The table lists the effective hole mass and electron affinity of 9 sheets that contain tellurium, calculated with PBE+D3(BJ) in GPAW.

```
crystal              form  hole mass (mₑ)  electron affinity (eV)
CuTe2Cl          2 layers            1.43                     4.4
In4Te2SeS        2 layers            1.70                     4.3
Bi3SbTe3Se3  single layer            0.47                     4.7
Bi2Te2Se         2 layers            0.26                     4.6
Bi2Sb2Te5Se  single layer            0.25                     4.4
BiSbTe2S     single layer            0.28                     4.3
Sb2Te2Se     single layer            0.30                     4.2
Sb4Te3Se3        2 layers            0.24                     4.6
Bi2TeSe2         3 layers            0.53                     4.8
```

The electron affinity and the effective hole mass vary here without an evident connection.